Films that contain boron and their calculated electron affinity and band gap

For 12 films that contain boron, the electron affinity and band gap were calculated with HSE06, using VASP, and the results are collected in the table. The structures used here had been relaxed beforehand with a different method, PBEsol.

| crystal | crystal structure | film | electron affinity (eV) | band gap (eV) |
|---|---|---|---|---|
| NaBS2(010) | P2_1/c | 8.2 Å | 2.6 | 3.3 |
| Al2BAs2P(010) | – | 11 Å, P at the surface | 3.8 | 1.3 |
| B6As(0001) | R-3m | 7.9 Å | 3.8 | 2.2 |
| AlBN2(11-20) | P3m1 | 5.7 Å | 2.4 | 3.5 |
| BN(10-10) | wurtzite | 13.2 Å | 2.0 | 5.3 |
| B2PN(11-20) | R3m | 7.2 Å | 4.4 | 1.0 |
| GaBP2(11-20) | P3m1 | 5.2 Å | 5.1 | 0.7 |
| AlGa2BAs4(11-20) | P3m1 | 9.6 Å | 3.9 | 1.5 |
| B7As5N2(110) | – | 12 Å, N at the surface | 4.5 | 0.6 |
| AlBP2(11-20) | R3m | 5.3 Å | 3.7 | 1.1 |
| BP(110) | zinc blende | 19.2 Å | 4.8 | 1.1 |
| VBS4(100) | I-4 | 5.0 Å | 4.8 | 1.6 |

The band gap spans from 0.6 eV for B7As5N2(110) to 5.3 eV for BN(10-10). As a rule, where the electron affinity is larger, the band gap is smaller. The tendency does not hold for VBS4(100) compared with AlBP2(11-20). With 4.8 eV its electron affinity is larger than the 3.7 eV of AlBP2(11-20), while its band gap of 1.6 eV is larger than 1.1 eV.